Using r2SCAN+D3(BJ) in the unnamed code, we computed the maximum gap near the Fermi level and defect formation energy of 10 oxygen vacancies. The table summarizes what came out.

| crystal | crystal structure | defect | max. gap near the Fermi level (eV) | defect formation energy (eV) |
|---|---|---|---|---|
| Zn3CdO4 | P3m1 | O vacancy (site 3 of 8), cell of 47 atoms | 0.53 | 4.3 |
| BaY2O4 | spinel | O vacancy, cell of 27 atoms | 2.78 | 6.8 |
| Al4SnO8 | C2/m | O vacancy (next to 4 Al), cell of 38 atoms | 2.65 | 7.3 |
| MgZnO2 | P3m1 | O vacancy (next to 1 Mg and 3 Zn), cell of 35 atoms | 2.59 | 4.7 |
| SnPbO3 | Cmcm | O vacancy (site 2 of 2), cell of 29 atoms | 1.52 | 4.3 |
| Si3SnO8 | Immm | O vacancy (site 2 of 3), cell of 47 atoms | 3.20 | 6.9 |
| Ba2LaTaO6 | R-3 | O vacancy, cell of 29 atoms | 3.00 | 6.9 |
| Y2O3 | Ia-3 | O vacancy, cell of 39 atoms | 3.19 | 7.1 |
| La5YO9 | Cm | O vacancy (site 4 of 9), cell of 44 atoms | 3.47 | 6.9 |
| Bi2SeO5 | Aem2 | O vacancy (site 1 of 6), cell of 31 atoms | 1.82 | 2.6 |

The table shows a positive tendency between defect formation energy and maximum gap near the Fermi level. A higher defect formation energy mostly comes with a larger maximum gap near the Fermi level. A counterexample: the O vacancy in Al4SnO8 (defect formation energy 7.3 eV, maximum gap near the Fermi level 2.65 eV) and the O vacancy in Si3SnO8 (defect formation energy 6.9 eV, maximum gap near the Fermi level 3.20 eV). The defect formation energy of the O vacancy in Al4SnO8 is higher, yet its maximum gap near the Fermi level is smaller. For the 3 crystals that contain yttrium, the mean defect formation energy comes to 6.9 eV. For all others it comes to 5.3 eV.

Each defect is taken as neutral, and its energy is given for exchange of atoms with the pure elements.